Calculated values of formation energy and elastic constant C33 are reported here for 8 crystals of three elements. They were obtained with UPET 0.3.1 at the PET-OMat-S level.

\begin{tabular}{lrr}
\hline
crystal & formation energy (eV/atom) & C33 (GPa) \\
\hline
LiFeN (P6\_3mc) & -0.3145 & 66.98 \\
Ta2GaFe3 (P6\_3/mmc) & -0.2703 & 314.05 \\
TaCo2Ir (P4/mmm) & -0.4020 & 390.78 \\
ZnSiSb2 (R3m) & 0.1005 & 74.79 \\
CaYbMg4 (P-6m2) & -0.0533 & 61.15 \\
Fe3Ni2Pt (P4/mmm) & -0.0886 & 271.58 \\
V5C2N3 (R-3m) & -0.8081 & 468.81 \\
GaIn5Sb6 (P3m1) & -0.1060 & 79.46 \\
\hline
\end{tabular}

The values of elastic constant C33 span the interval between 61.15 GPa, for CaYbMg4, and 468.81 GPa, for V5C2N3. There is a general tendency for the elastic constant C33 to decrease as the formation energy increases. Fe3Ni2Pt and LiFeN provide a counterexample. The formation energy of Fe3Ni2Pt is higher (-0.0886 eV/atom against -0.3145 eV/atom), but the elastic constant C33 of Fe3Ni2Pt is higher (271.58 GPa against 66.98 GPa).